This table reports the maximum atomic spin moment and density of states near the Fermi level of 17 crystals that contain gadolinium, calculated with PBEsol using FLEUR. The mean atomic mass is not a calculated result but follows directly from the chemical formula.

\begin{tabular}{lrrrr}
\hline
crystal & structure & max. spin moment of an atom (μB) & DOS within 0.2 eV of the Fermi level (states/eV per atom) & mean atomic mass (u) \\
\hline
GdN & rock salt & 6.96 & 0.06 & 85.6 \\
GdCo5 & P6/mmm & 6.77 & 1.61 & 75.3 \\
GdYAs2 & R-3m & 6.95 & 0.12 & 99.0 \\
GdIn5Rh & P4/mmm & 6.93 & 0.40 & 119.2 \\
GdS & zinc blende & 6.81 & 1.85 & 94.7 \\
GdYSb2 & R-3m & 6.95 & 0.16 & 122.4 \\
GdO & zinc blende & 6.88 & 1.50 & 86.6 \\
GdCd2 & cubic Laves & 7.09 & 1.06 & 127.4 \\
Gd3InN & Pm-3m & 7.00 & 0.53 & 120.1 \\
GdIn3 & Cu3Au type & 6.96 & 0.55 & 125.4 \\
GdNi2Si2 & I4/mmm & 6.96 & 0.68 & 66.2 \\
GdCd & CsCl type & 7.17 & 1.10 & 134.8 \\
GdPt3 & Cu3Au type & 6.94 & 0.67 & 185.6 \\
GdP & rock salt & 6.97 & 0.11 & 94.1 \\
GdMg2 & cubic Laves & 7.12 & 1.40 & 68.6 \\
GdRu3Si2 & P6/mmm & 6.97 & 0.88 & 86.1 \\
GdZn2 & cubic Laves & 7.04 & 0.67 & 96.0 \\
\hline
\end{tabular}

Of all entries, GdCo5 has the smallest maximum atomic spin moment at 6.77 μB, whereas GdCd reaches 7.17 μB, the largest maximum atomic spin moment listed. No clear relation between the mean atomic mass and the maximum atomic spin moment is apparent in this table.